### Crystals with the bcc structure: calculated Poisson's ratio, density and lattice parameter a

The table below lists the Poisson's ratio, density and lattice parameter a of 6 crystals with the bcc structure. All values were calculated with LDA in SIESTA 5.4.2.

| crystal | Poisson's ratio | density (g/cm³) | a (Å) |
|---|---|---|---|
| Fe | 0.3023 | 8.835 | 2.759 |
| Mo | 0.3073 | 10.522 | 3.117 |
| W | 0.2964 | 19.813 | 3.135 |
| Ta | 0.3648 | 17.489 | 3.251 |
| Nb | 0.4323 | 8.956 | 3.254 |
| Mg | 0.3607 | 1.889 | 3.496 |

At the two ends of the range in lattice parameter a are Mg, with 3.496 Å, and Fe, with 2.759 Å. Looking down the table, one sees that the Poisson's ratio mostly follows the lattice parameter a: crystals with a larger lattice parameter a usually have a higher Poisson's ratio. The trend does not hold for W and Fe. Although W has the larger lattice parameter a of the two (3.135 Å against 2.759 Å), its Poisson's ratio is lower than that of Fe (0.2964 against 0.3023).